## Defect formation energy, maximum atomic spin moment and gap between filled and empty levels for a set of indium vacancies in crystals that contain nitrogen

We calculated the defect formation energy, maximum atomic spin moment and gap between filled and empty levels of 14 indium vacancies in crystals that contain nitrogen with PBEsol, using Quantum ESPRESSO 7.5. The results are given in the table.

| crystal | crystal structure | defect | defect formation energy (eV) | max. spin moment of an atom (μB) | gap between filled and empty levels (eV) |
|---|---|---|---|---|---|
| GaIn7N8 | P3m1 | In vacancy (site 1 of 7), cell of 47 atoms | 6.42 | 0.55 | 0.000 |
| ScGaIn2N4 | P3m1 | In vacancy (site 1 of 2), cell of 31 atoms | 6.47 | 0.54 | 0.000 |
| Ga2InN3 | P6_3mc | In vacancy, cell of 35 atoms | 5.87 | 0.53 | 0.000 |
| Al3In5N8 | Cm | In vacancy (site 3 of 5), cell of 31 atoms | 6.31 | 0.51 | 0.000 |
| ScInN2 | P3m1 | In vacancy, cell of 35 atoms | 6.72 | 0.51 | 0.109 |
| Al2In5N7 | C2 | In vacancy (site 1 of 3), cell of 27 atoms | 6.05 | 0.49 | 0.030 |
| Al3GaIn2N6 | Cm | In vacancy (site 2 of 2), cell of 35 atoms | 6.06 | 0.48 | 0.000 |
| Al2GaIn3N6 | P31m | In vacancy, cell of 35 atoms | 6.18 | 0.48 | 0.000 |
| GaInN2 | P-4m2 | In vacancy, cell of 31 atoms | 6.01 | 0.46 | 0.084 |
| AlGaInN3 | Imm2 | In vacancy, cell of 29 atoms | 5.85 | 0.46 | 0.200 |
| GaIn3N4 | P-43m | In vacancy, cell of 31 atoms | 6.21 | 0.46 | 0.131 |
| InAlN2 | Cm | In vacancy, +1% biaxial strain in the (10-10) plane, cell of 31 atoms | 6.04 | 0.46 | 0.092 |
| Al2In2PN3 | Pm | In vacancy (next to 2 N and 2 P), −2.4% biaxial strain in the (001) plane, cell of 31 atoms | −1.17 | 0.34 | 0.037 |
| AlGaIn2N4 | Pc | In vacancy (site 2 of 2), cell of 31 atoms | 4.99 | 0.30 | 0.567 |

Where the maximum atomic spin moment is larger, the gap between filled and empty levels is usually smaller. An exception is the In vacancy in ScInN2. Its maximum atomic spin moment is larger than that of the In vacancy in Al3GaIn2N6 (0.51 μB against 0.48 μB), but its gap between filled and empty levels is larger: 0.109 eV against 0.000 eV. The In vacancy in AlGaInN3 and the In vacancy in Al2In2PN3 likewise depart from the trend. Of the two, the In vacancy in AlGaInN3 has the larger maximum atomic spin moment (0.46 μB and 0.34 μB). The gap between filled and empty levels of the In vacancy in AlGaInN3 (0.200 eV) is nonetheless larger than that of the In vacancy in Al2In2PN3 (0.037 eV).

Defect energies are given for neutral defects, with atoms exchanged with the pure elements.